## Minimum direct gap and electron affinity across films that contain arsenic

Here is a table of 9 films that contain arsenic with their minimum direct gap and electron affinity, all calculated with PBEsol in GPAW 26.7.0. For the structures themselves, a relaxation with PBE was done first, and these calculations start from it.

```
crystal          crystal structure                    film  minimum direct gap (eV)  electron affinity (eV)
GaAuAsP(11-20)                 R3m                   5.8 Å                      0.4                   4.806
AlIn2As3(010)                   Cc                   6.4 Å                      0.8                   4.567
Bi2SbAs(11-20)                   –  9 Å, As at the surface                      0.2                   4.184
GaInAs2(11-20)                 R3m                   8.4 Å                      0.9                   4.080
Al2SbAs(11-20)                P3m1                   8.4 Å                      1.4                   3.877
Al2AsP(11-20)                 P3m1                   4.0 Å                      2.2                   3.796
Ga2InAsP2(100)                Imm2                   4.0 Å                      1.8                   3.673
GaInBiAs(11-20)                R3m                   4.5 Å                      1.4                   3.557
CaGa2As2(11-20)               R-3m                   4.0 Å                      1.2                   3.069
```

Of all the entries, GaAuAsP(11-20) comes out with the largest electron affinity (4.806 eV) and CaGa2As2(11-20) with the smallest (3.069 eV). Crystals with a larger electron affinity tend to have a smaller minimum direct gap, though this is a tendency rather than a strict rule. The trend does not hold everywhere. Al2AsP(11-20) has a larger electron affinity than CaGa2As2(11-20) (3.796 eV vs. 3.069 eV), and still its minimum direct gap (2.2 eV) is larger than that of CaGa2As2(11-20) (1.2 eV).